For 13 crystals that contain boron we have calculated the minimum direct gaps with LDA, and the runs were done in ABINIT. The results are tabulated below. Before these calculations, all structures were relaxed with rev-vdW-DF2. The mean atomic mass is not a calculated result. It follows directly from the formula.

| crystal | minimum direct gap (eV) | mean atomic mass (u) |
|---|---|---|
| BAs (P-6m2) | 0.64 | 42.87 |
| In2B3N5 (Fmm2) | 2.49 | 33.21 |
| InB2N3 (P6_3/mcm) | 2.27 | 29.74 |
| GaB3P2N2 (P3m1) | 0.75 | 24.01 |
| BP (P-6m2) | 0.72 | 20.89 |
| InB7N8 (Amm2) | 0.74 | 18.91 |
| Al2B2PN3 (Pmm2) | 1.92 | 18.57 |
| AlBN2 (P-3m1) | 1.96 | 16.45 |
| AlB2N3 (P6_3/mcm) | 2.88 | 15.10 |
| AlB3N4 (Pmm2) | 2.56 | 14.43 |
| BN (wurtzite) | 8.19 | 12.41 |
| BN (P-6m2) | 4.30 | 12.41 |
| BN (NiAs type) | 5.19 | 12.41 |

The largest minimum direct gap in the table belongs to BN (wurtzite) (8.19 eV), and the smallest to BAs (0.64 eV). There is a general tendency in the table for a larger minimum direct gap to go with a lower mean atomic mass, although it does not hold for every pair.

Compare In2B3N5 and InB7N8. Although In2B3N5 has the larger minimum direct gap (2.49 eV, with 0.74 eV for InB7N8), its mean atomic mass is higher, at 33.21 u against 18.91 u. A further case: InB2N3 has a larger minimum direct gap than BP (2.27 eV as opposed to 0.72 eV), and yet the mean atomic mass of InB2N3, 29.74 u, is higher than that of BP, 20.89 u. Splitting the table, the 3 crystals that contain phosphorus average 1.13 eV in minimum direct gap, and the rest average 3.12 eV.